## Density and density of states near the Fermi level for crystals that contain vanadium

For 15 crystals that contain vanadium, the density and density of states near the Fermi level were calculated in VASP 6.6.1 at the r2SCAN+rVV10 level and are listed in the table. Unlike the other columns, the mean atomic mass needs no calculation and follows from the formula.

```
crystal     structure  density (g/cm³)  mean atomic mass (u)  DOS within 0.2 eV of the Fermi level (states/eV per atom)
ZrV2      cubic Laves             6.55                    64                                                       2.02
V3Ag       Cu3Au type             7.63                    65                                                       1.63
VO          rock salt             6.16                    33                                                       1.16
VSe           WC type             7.03                    65                                                       0.85
VN          rock salt             6.24                    32                                                       0.81
Nb3V3Fe2          R3m             8.07                    68                                                       0.79
VSnSe2S2        P-6m2             5.19                    65                                                       0.64
V3Ru             Cmcm             8.04                    63                                                       0.51
VMo3            Fm-3m             9.40                    85                                                       0.51
NbVBC             R3m             6.59                    42                                                       0.46
VO2            rutile             4.73                    28                                                       0.45
VSi2             Fddd             4.75                    36                                                       0.42
V2Si3Ge          Amm2             5.50                    43                                                       0.40
VAlOs2        Heusler            14.15                   115                                                       0.18
VCrSe2S2         P3m1             4.92                    54                                                       0.11
```

Crystals with a higher mean atomic mass mostly have a higher density as well. An exception appears with VSnSe2S2, whose mean atomic mass of 65 u exceeds that of NbVBC (42 u). Its density, 5.19 g/cm³, is nevertheless lower than that of NbVBC, 6.59 g/cm³. The lower density of VSnSe2S2 comes from the space its atoms occupy. Its volume per atom is 20.89 Å³, compared with 10.50 Å³ for NbVBC, and this outweighs its heavier atoms. VCrSe2S2 and VN form a further exception. VCrSe2S2's mean atomic mass is higher, at 54 u against 32 u, and still its density is lower: 4.92 g/cm³ against 6.24 g/cm³ for VN. Volume per atom explains why VCrSe2S2 is less dense than VN. It is 18.27 Å³ for VCrSe2S2 and 8.64 Å³ for VN, a large enough gap to offset the heavier atoms of VCrSe2S2. Of all entries, VAlOs2 reaches the highest density with 14.15 g/cm³, while VO2 stays at 4.73 g/cm³, the lowest value listed.